We calculated the density, minimum direct gap, elastic constant C11 and maximum zone-centre phonon frequency without LO shift of 9 crystals of space group P4/mmm with PBE, using VASP, and collect the results here. PBE tends to give slightly larger volumes than measurements do, and hence slightly lower densities.

| crystal | density (g/cm³) | minimum direct gap (eV) | C11 (GPa) | max. phonon at Γ, no LO shift (cm⁻¹) |
|---|---|---|---|---|
| ScAlN2 | 4.07 | 0.73 | 462.1 | 616 |
| NaLiTa2O6 | 6.47 | 2.41 | 445.2 | 891 |
| InAlN2 | 6.39 | 2.12 | 395.4 | 613 |
| HfAl2PbO6 | 8.56 | 2.99 | 331.8 | 830 |
| Ba2TaGaO6 | 7.55 | 1.79 | 296.6 | 680 |
| BaSrF4 | 4.45 | 6.55 | 93.0 | 325 |
| NaLaAsI | 4.77 | 0.27 | 85.3 | 175 |
| CsCdIBr2 | 4.60 | 0.59 | 38.8 | 119 |
| Rb2IBr | 3.82 | 3.42 | 29.3 | 87 |

The maximum zone-centre phonon frequency without LO shift and the elastic constant C11 tend to move in the same direction here, so crystals with a higher maximum zone-centre phonon frequency without LO shift generally have a higher elastic constant C11. The trend does not hold for HfAl2PbO6 and ScAlN2. With 830 cm⁻¹ against 616 cm⁻¹, HfAl2PbO6 has the higher maximum zone-centre phonon frequency without LO shift, and still its elastic constant C11, at 331.8 GPa, is lower than that of ScAlN2, at 462.1 GPa. If we split the table, the 3 crystals that contain iodine come to a mean elastic constant C11 of 51.1 GPa, compared with 337.4 GPa for the remaining ones.